The table lists maximum zone-centre phonon frequency without LO shift, minimum optical phonon frequency, density of states near the Fermi level and volume per atom for 9 crystals of three elements. All values were calculated with PBEsol in SIESTA.

| crystal | structure | max. phonon at Γ, no LO shift (cm⁻¹) | min. optical phonon at Γ (cm⁻¹) | DOS within 0.2 eV of the Fermi level (states/eV per atom) | volume per atom (Å³) |
|---|---|---|---|---|---|
| YSc2N3 | P-3m1 | 616.0 | 152.74 | 0.0 | 12.23 |
| BaRuO3 | cubic perovskite | 542.6 | 147.21 | 0.6 | 12.71 |
| Ti2GaSi | P6_3/mmc | 434.1 | 94.64 | 0.6 | 16.81 |
| LiIn2Pt | Heusler | 325.2 | 107.78 | 0.3 | 17.57 |
| MgCuSn | half-Heusler | 239.3 | 170.22 | 0.3 | 19.69 |
| CuSnSb2 | R3m | 211.3 | 35.05 | 0.4 | 29.36 |
| InCuAu | half-Heusler | 168.9 | 132.69 | 0.4 | 19.88 |
| AgAu2Sn | Amm2 | 162.8 | 44.26 | 0.3 | 18.61 |
| In8AuSb | C222 | 147.8 | 25.22 | 0.4 | 26.09 |

The table shows a tendency. As the maximum zone-centre phonon frequency without LO shift grows, the volume per atom mostly falls. One exception is CuSnSb2. Its maximum zone-centre phonon frequency without LO shift of 211.3 cm⁻¹ exceeds the 162.8 cm⁻¹ of AgAu2Sn. Its volume per atom, 29.36 Å³, is nevertheless larger than the 18.61 Å³ of AgAu2Sn.